Calculated Poisson's ratio, bulk modulus, density and Young's modulus of crystals of space group R3m

This table holds calculated Poisson's ratio, bulk modulus, density and Young's modulus for 7 crystals of space group R3m. The method was rev-vdW-DF2, and the program was VASP.

```
crystal  Poisson's ratio  bulk modulus (GPa)  density (g/cm³)  Young's modulus (GPa)
Al2SeS             0.246                  32            2.931                   49.2
GaTe               0.233                  24            5.342                   39.1
InSe               0.266                  26            5.386                   36.1
GeSnTeS            0.235                  38            5.536                   60.6
BiSbTe3            0.242                  35            7.030                   53.5
WSeS               0.217                  55            8.503                   93.8
WO2                0.258                 109           10.328                  158.2
```

Top of the range in density: WO2, 10.328 g/cm³. Bottom: Al2SeS, 2.931 g/cm³. A higher density usually goes with a higher bulk modulus in this table. GaTe goes against this. Its density is higher than that of Al2SeS (5.342 g/cm³ against 2.931 g/cm³). Yet its bulk modulus is lower (24 GPa against 32 GPa).